For 9 nickel-doped crystals, the gap between filled and empty levels and maximum atomic spin moment were computed with r2SCAN+rVV10 in the unnamed code, and the results appear in the table. The calculations started from structures that had already been relaxed with r2SCAN.

<table>
<tr><th>crystal</th><th>crystal structure</th><th>defect</th><th>gap between filled and empty levels (eV)</th><th>max. spin moment of an atom (μB)</th></tr>
<tr><td>Li6BrClO2</td><td>P4/mmm</td><td>Ni-doped, cell of 30 atoms</td><td>1.0</td><td>0.78</td></tr>
<tr><td>Cd2AgCCl</td><td>P4mm</td><td>Ni-doped, cell of 30 atoms</td><td>0.4</td><td>0.80</td></tr>
<tr><td>ZnAlInO4</td><td>Imma</td><td>Ni-doped, cell of 28 atoms</td><td>0.3</td><td>0.84</td></tr>
<tr><td>Cu2ZnSnSe4</td><td>I-4</td><td>Ni-doped, cell of 32 atoms</td><td>0.0</td><td>0.89</td></tr>
<tr><td>SnS</td><td>Pnma</td><td>Ni-doped, cell of 32 atoms</td><td>0.3</td><td>1.33</td></tr>
<tr><td>Zn2CdO3</td><td>Cmc2_1</td><td>Ni-doped, cell of 24 atoms</td><td>0.0</td><td>1.61</td></tr>
<tr><td>LiSiBO4</td><td>I-4</td><td>Ni-doped, cell of 35 atoms</td><td>1.7</td><td>1.90</td></tr>
<tr><td>KFeSe2</td><td>C2/c</td><td>Ni-doped, cell of 32 atoms</td><td>0.6</td><td>3.33</td></tr>
<tr><td>CrFeO3</td><td>R-3</td><td>Ni-doped, cell of 40 atoms</td><td>0.0</td><td>3.77</td></tr>
</table>

Averaged over the 3 crystals that contain zinc, the gap between filled and empty levels came to 0.1 eV. For the others it was 0.7 eV. In this table, the maximum atomic spin moment and the gap between filled and empty levels showed no clear relation to each other.